### Calculated densities for crystals that contain hafnium

For 7 crystals that contain hafnium I computed the densities with PBEsol+D4 in VASP, and the results are collected in the table below. The mean atomic mass does not depend on the calculations at all, as it is fixed by the formula.

| crystal | density (g/cm³) | mean atomic mass (u) |
|---|---|---|
| HfB2 (P6/mmm) | 11.5 | 66.70 |
| HfO2 (rutile) | 9.5 | 70.16 |
| HfO2 (fluorite) | 11.1 | 70.16 |
| HfO2 (P2_1/c) | 10.4 | 70.16 |
| HfB (rock salt) | 11.6 | 94.65 |
| HfRu3 (Cu3Au type) | 13.6 | 120.42 |
| Hf2Si (I4/mcm) | 11.9 | 128.35 |

On the whole, a higher mean atomic mass goes along with a higher density in this set. One pair that goes against the trend is HfO2 (rutile) and HfB2. The mean atomic mass is 70.16 u for HfO2 (rutile) and 66.70 u for HfB2, while the density is 9.5 g/cm³ and 11.5 g/cm³, so the density of HfO2 (rutile) is lower despite its higher mean atomic mass. The reason HfO2 (rutile) ends up less dense than HfB2 despite its heavier atoms is that each atom occupies more space, 12.24 Å³ compared with 9.60 Å³. Density is the mean atomic mass over the volume per atom, so the extra volume outweighs the extra mass. Splitting the table, the 3 crystals that contain oxygen come to a mean density of 10.3 g/cm³, and the others to 12.2 g/cm³.